Point defects in crystals that contain platinum compared by substitution energy, change in volume per atom and distance to the site's neighbours

Calculations with MACE-MPA-0 in MACE give the substitution energy, change in volume per atom and distance to the site's neighbours of 10 point defects in crystals that contain platinum, collected in the table below.

```
crystal    crystal structure                      defect  substitution energy (eV)  change in volume (%)  mean distance to neighbours (Å)
Pt2Si3              P6_3/mmc  Au-doped, cell of 40 atoms                      1.92                 0.586                             2.60
Ag3Pt             Cu3Au type  Cu-doped, cell of 32 atoms                      0.28                -0.393                             2.88
Li6PtPb2               P-62m  Ge-doped, cell of 27 atoms                     -0.23                -3.242                             2.86
Ti3PtSi4                  Pm  Zr-doped, cell of 32 atoms                     -0.08                 1.674                             2.70
TiPt                    Pmma  Zn-doped, cell of 32 atoms                      1.44                -0.057                             2.81
Zn3Pt3Ge2                 Pm  Al-doped, cell of 32 atoms                     -0.87                 0.051                             2.60
GdYPt2Bi2                R3m  Sr-doped, cell of 24 atoms                      1.03                 1.204                             3.03
LiGa2Pt              Heusler  Zn-doped, cell of 32 atoms                     -0.08                -0.367                             2.66
GaPt                   P2_13  Cd-doped, cell of 32 atoms                      0.89                 1.325                             2.79
ScPtSb          half-Heusler  Au-doped, cell of 24 atoms                      1.51                 0.874                             2.82
```

Knowing the distance to the site's neighbours of a crystal here says little about its change in volume per atom.

In these figures, the defects carry no charge, and atoms are exchanged with the pure elements.